Calculated mean nearest-neighbour distances for 11 crystals that contain tin. Method: optB88-vdW. Code: SIESTA. The mean atomic mass column comes from the formula, not from the calculations.

```
crystal           mean nearest-neighbour distance (Å)  mean atomic mass (u)
SnO2 (P4_2/mnm)                                2.1090                    50
ZnSnO2 (P4mm)                                  2.0931                    54
ZnSn3O4 (P4mm)                                 2.1883                    61
Mn3SnO (P-4m2)                                 2.2283                    60
Mn3SnC (P-4m2)                                 2.1364                    59
Mg2SnO4 (spinel)                               2.0438                    33
GaSn (I-4m2)                                   2.9239                    94
ZrSnS4 (P2/m)                                  2.5977                    56
SnSb (I-4m2)                                   3.1675                   120
LiMgPtSn (F-43m)                               2.8244                    86
ZrHf2SnO8 (Cm)                                 2.0710                    58
```

For mean nearest-neighbour distance, SnSb is at the top with 3.1675 Å and Mg2SnO4 at the bottom with 2.0438 Å. Mean atomic mass and mean nearest-neighbour distance tend to rise together here. There are exceptions. ZnSn3O4 is an exception with respect to ZrSnS4. Its mean atomic mass is higher (61 u against 56 u), but its mean nearest-neighbour distance is smaller (2.1883 Å against 2.5977 Å). ZrHf2SnO8 also goes against the trend when compared with SnO2. Its mean atomic mass is higher (58 u vs. 50 u). Yet its mean nearest-neighbour distance is smaller (2.0710 Å vs. 2.1090 Å).